Crystals of three elements: shear modulus and minimum optical phonon frequency

The table lists the shear modulus and minimum optical phonon frequency of 6 crystals of three elements. All values were calculated with PET-OMat-S in UPET 0.3.1.

```json
[
  {"crystal": "Al4AuPt", "structure": "Cccm", "shear modulus (GPa)": 22.81, "min. optical phonon at Γ (cm⁻¹)": 31.24},
  {"crystal": "Ca3Mg3N4", "structure": "P2/m", "shear modulus (GPa)": 40.95, "min. optical phonon at Γ (cm⁻¹)": 43.57},
  {"crystal": "CoCuAs4", "structure": "P-1", "shear modulus (GPa)": 38.18, "min. optical phonon at Γ (cm⁻¹)": 74.53},
  {"crystal": "La2BiSb", "structure": "R-3m", "shear modulus (GPa)": 24.35, "min. optical phonon at Γ (cm⁻¹)": 83.11},
  {"crystal": "TiMoN2", "structure": "P-3m1", "shear modulus (GPa)": 182.30, "min. optical phonon at Γ (cm⁻¹)": 191.79},
  {"crystal": "VIrSi", "structure": "half-Heusler", "shear modulus (GPa)": 72.96, "min. optical phonon at Γ (cm⁻¹)": 246.74}
]
```

No crystal in the table has a shear modulus above that of TiMoN2, which is 182.30 GPa. None has a shear modulus below that of Al4AuPt, which is 22.81 GPa. Where the minimum optical phonon frequency is higher, the shear modulus is usually higher too. Compare La2BiSb with Ca3Mg3N4. The minimum optical phonon frequency is higher for La2BiSb (83.11 cm⁻¹ against 43.57 cm⁻¹). The shear modulus is lower for La2BiSb (24.35 GPa against 40.95 GPa). This runs against the tendency.